## Crystals that contain cadmium: elastic constant C13, elastic constant C44, minimum direct gap and elastic constant C33

For 9 crystals that contain cadmium, we calculate the elastic constant C13, elastic constant C44, minimum direct gap and elastic constant C33 with HSE06, running the calculations in the unnamed plane-wave code, and collect the results in the table below.

| crystal | structure | C13 (GPa) | C44 (GPa) | minimum direct gap (eV) | C33 (GPa) |
|---|---|---|---|---|---|
| LiCdAgSiS4 | I-4 | 39 | 24 | 3.1 | 62.68 |
| NaCdAgSiS4 | I-4 | 39 | 16 | 2.9 | 71.83 |
| Mg2Cd3S5 | I-4m2 | 52 | 29 | 2.9 | 71.92 |
| CdSnO3 | R3c | 116 | 81 | 2.5 | 222.88 |
| MgCdSe2 | P-4m2 | 43 | 24 | 2.4 | 60.89 |
| ZrCdN2 | P3m1 | 92 | 30 | 2.4 | 343.07 |
| Mg2Cd3Se5 | I-4m2 | 43 | 24 | 2.2 | 61.09 |
| Mg2Cd3Te5 | I-4m2 | 33 | 20 | 2.1 | 49.36 |
| CdTe | R3m | 26 | 12 | 1.5 | 68.25 |

The highest elastic constant C44 belongs to CdSnO3 (81 GPa) and the lowest to CdTe (12 GPa). Crystals with a higher elastic constant C13 mostly have a higher elastic constant C44 as well. The trend does not hold for NaCdAgSiS4 and Mg2Cd3Te5. The elastic constant C13 of NaCdAgSiS4 (39 GPa) exceeds that of Mg2Cd3Te5 (33 GPa), while the elastic constant C44 of NaCdAgSiS4 (16 GPa) is lower than the 20 GPa of Mg2Cd3Te5. In the series Mg2Cd3S5 29 GPa, Mg2Cd3Se5 24 GPa, Mg2Cd3Te5 20 GPa, only one element changes, moving down a group of the periodic table, and the elastic constant C44 falls at every step.